## Table of birefringence, volume per atom and refractive index for crystals that contain oxygen

The table lists the birefringence, volume per atom and refractive index of 6 crystals that contain oxygen, as calculated with PBE in VASP 6.6.1.

\begin{tabular}{lrrr}
\hline
crystal & birefringence, extraordinary less ordinary index & volume per atom (Å³) & long-wavelength refractive index \\
\hline
MgSnO3 (R-3) & -0.097 & 11.70 & 1.973 \\
MgSiO3 (R3c) & 0.011 & 8.63 & 1.835 \\
ScNbO4 (P-4m2) & -0.419 & 10.85 & 2.605 \\
LaGaO3 (R-3c) & -0.071 & 12.19 & 2.232 \\
RbBrO3 (R3m) & -0.142 & 19.85 & 1.639 \\
LaTaSi2O8 (I-4m2) & 0.084 & 12.08 & 2.066 \\
\hline
\end{tabular}

RbBrO3 shows the largest volume per atom of the table and MgSiO3 the smallest. Within this set, the refractive index and the volume per atom vary without a clear connection. PBE usually gives volumes slightly larger than measured, and so densities slightly too low.